Using CP2K, LDA calculations were carried out for 9 crystals of space group I-4m2. The table holds their calculated elastic constant C12 and transverse speed of sound.

| crystal | C12 (GPa) | transverse speed of sound (km/s) |
|---|---|---|
| AlGa2Sb3 | 21.4 | 2.53 |
| AlGa2As3 | 26.6 | 3.04 |
| Si4GeSn | 27.6 | 3.80 |
| Mg3SeS2 | 31.4 | 2.75 |
| AlGa2P3 | 33.3 | 3.85 |
| Al3AsP2 | 33.4 | 4.03 |
| In2CuAsSe2 | 34.6 | 2.06 |
| In2CuBiSe2 | 35.5 | 1.62 |
| AlGa2N3 | 56.4 | 4.66 |

The elastic constant C12 and the transverse speed of sound showed no evident connection across these crystals. The highest elastic constant C12 in the table belonged to AlGa2N3 (56.4 GPa), the lowest to AlGa2Sb3 (21.4 GPa).